## Crystals of three elements: heat capacity at 300 K, basal-plane Drude plasma energy and Poisson's ratio

Calculations with PBEsol in VASP 6.6.1 give the heat capacity at 300 K, basal-plane Drude plasma energy and Poisson's ratio of the 14 crystals of three elements shown in the table.

| crystal | isobaric heat capacity at 300 K (J/(K·mol of atoms)) | basal-plane Drude plasma energy (eV) | Poisson's ratio |
|---|---|---|---|
| Au2SnBi (P-6m2) | 25.5 | 7.51 | 0.39 |
| CaPd2As2 (I4/mmm) | 25.0 | 4.38 | 0.36 |
| AlCuAg (P3m1) | 24.6 | 7.41 | 0.35 |
| CaIrSi3 (I4mm) | 22.8 | 4.18 | 0.33 |
| ScNi2Si2 (I4/mmm) | 22.5 | 4.44 | 0.32 |
| CaNi2Ge2 (I4/mmm) | 24.3 | 5.30 | 0.32 |
| TlCu2Se2 (I4/mmm) | 25.6 | 3.73 | 0.31 |
| HfNi2Si2 (I4/mmm) | 22.3 | 4.71 | 0.30 |
| Al3Cu2Ru (P4/mmm) | 23.1 | 6.01 | 0.27 |
| VMoC2 (P-3m1) | 19.2 | 5.05 | 0.25 |
| TaMoC2 (P-3m1) | 19.8 | 5.08 | 0.25 |
| HfTaN2 (P-3m1) | 20.5 | 5.97 | 0.22 |
| HfTi2C3 (I4/mmm) | 18.1 | 2.81 | 0.21 |
| ZrTaC2 (P4/mmm) | 18.8 | 6.24 | 0.21 |

The basal-plane Drude plasma energy is highest for Au2SnBi and lowest for HfTi2C3, at 7.51 eV and 2.81 eV respectively. No clear trend connects the basal-plane Drude plasma energy with the heat capacity at 300 K for these crystals.